The Debye temperature and maximum zone-centre phonon frequency without LO shift of 11 crystals of space group Imm2 were computed with PET-OMat-S. UPET 0.3.1 was used for all runs, and the table shows the results.

| crystal | elastic Debye temperature (K) | max. phonon at Γ, no LO shift (cm⁻¹) |
|---|---|---|
| ZrHfNbN3 | 518.99 | 531 |
| Si2GeSnC2 | 472.94 | 844 |
| ScGaInN3 | 443.34 | 616 |
| LaYAl2Si2 | 399.39 | 443 |
| Ta2AsP | 390.22 | 377 |
| Be4CdSe4S | 379.44 | 581 |
| CoNiPt | 368.81 | 220 |
| MgZn3CdSe5 | 242.84 | 315 |
| CrFeTe2 | 241.68 | 210 |
| LaZnCu | 181.08 | 163 |
| Li2GeTe3 | 139.36 | 324 |

In general, a higher maximum zone-centre phonon frequency without LO shift goes with a higher Debye temperature. An exception to the trend: ScGaInN3 has a higher maximum zone-centre phonon frequency without LO shift than ZrHfNbN3 (616 cm⁻¹ against 531 cm⁻¹), but a lower Debye temperature (443.34 K against 518.99 K). The highest Debye temperature belongs to ZrHfNbN3, at 518.99 K. The lowest belongs to Li2GeTe3, at 139.36 K.